# Volume per atom and density of crystals of space group R-3

Here are calculated volume per atom and density for 15 crystals of space group R-3. The calculations were done with SevenNet-0 in SevenNet. The mean atomic mass column comes from the chemical formula alone.

| crystal | mean atomic mass (u) | volume per atom (Å³) | density (g/cm³) |
|---|---|---|---|
| Li8SnO6 | 18.0 | 9.10 | 3.287 |
| Li8PbO6 | 23.9 | 9.58 | 4.147 |
| MgSnB2O6 | 26.1 | 9.96 | 4.345 |
| CaSnB2O6 | 27.6 | 11.40 | 4.027 |
| Ba2CdB6O12 | 30.7 | 12.85 | 3.962 |
| SrSnB2O6 | 32.4 | 12.30 | 4.372 |
| MnGeO3 | 35.1 | 10.92 | 5.340 |
| KNbO3 | 36.0 | 15.89 | 3.762 |
| AlAgGe2O6 | 37.6 | 13.07 | 4.779 |
| ZrCuO3 | 40.6 | 11.82 | 5.695 |
| Na2ReMoO6 | 42.4 | 12.01 | 5.866 |
| NbCu2SbO6 | 43.8 | 11.58 | 6.276 |
| La2AlGaO6 | 47.1 | 11.66 | 6.701 |
| La2SnPbO6 | 70.0 | 16.55 | 7.023 |
| AlInSe3 | 75.7 | 23.89 | 5.264 |

Of all entries, AlInSe3 has the largest volume per atom, at 23.89 Å³, and Li8SnO6 has the smallest, at 9.10 Å³. Where the volume per atom is larger, the mean atomic mass is usually higher too. Ba2CdB6O12 does not fit the trend. Compared with NbCu2SbO6, its volume per atom is larger (12.85 Å³ against 11.58 Å³), while its mean atomic mass is lower (30.7 u against 43.8 u). Down the group, the volume per atom rises each time: MgSnB2O6 9.96 Å³, CaSnB2O6 11.40 Å³, SrSnB2O6 12.30 Å³. The 3 crystals that contain aluminium have a mean volume per atom of 16.21 Å³. The others average 12.00 Å³.